This table gathers calculated values of the band gap, ionisation energy and electron affinity for 8 films with (110) faces that contain fluorine. All of them come from HSE06@PBE calculations run in GPAW 26.7.0. A prior relaxation with r2SCAN provided the crystal structures on which these calculations are based.

| crystal | crystal structure | film | band gap (eV) | ionisation energy (eV) | electron affinity (eV) |
|---|---|---|---|---|---|
| K2NaAlF6(110) | Fm-3m | 8.6 Å | 7.4 | 9.3 | 1.875 |
| Rb2SiF6(110) | Fm-3m | 8.9 Å | 8.6 | 9.9 | 1.231 |
| Cs2SiF6(110) | Fm-3m | 6.3 Å | 8.4 | 9.5 | 1.068 |
| NaF(110) | rock salt | 11.3 Å | 7.0 | 8.0 | 1.068 |
| LiF(110) | rock salt | 4.3 Å | 7.6 | 8.6 | 0.993 |
| RbNaF2(110) | P4/mmm | 7.9 Å | 6.3 | 7.2 | 0.841 |
| SrF2(110) | fluorite | 8.2 Å | 7.5 | 8.3 | 0.832 |
| CsKF2(110) | P4/mmm | 5.7 Å | 6.1 | 6.8 | 0.688 |

Among all entries, Rb2SiF6(110) shows the largest band gap and CsKF2(110) the smallest band gap, with values of 8.6 eV and 6.1 eV respectively. Across the table, crystals with a larger band gap mostly have a higher ionisation energy as well, although the link is not strict. Not every pair fits the tendency. The band gap of LiF(110) (7.6 eV) is larger than that of K2NaAlF6(110) (7.4 eV), but the ionisation energy of LiF(110), 8.6 eV, is lower than the 9.3 eV found for K2NaAlF6(110).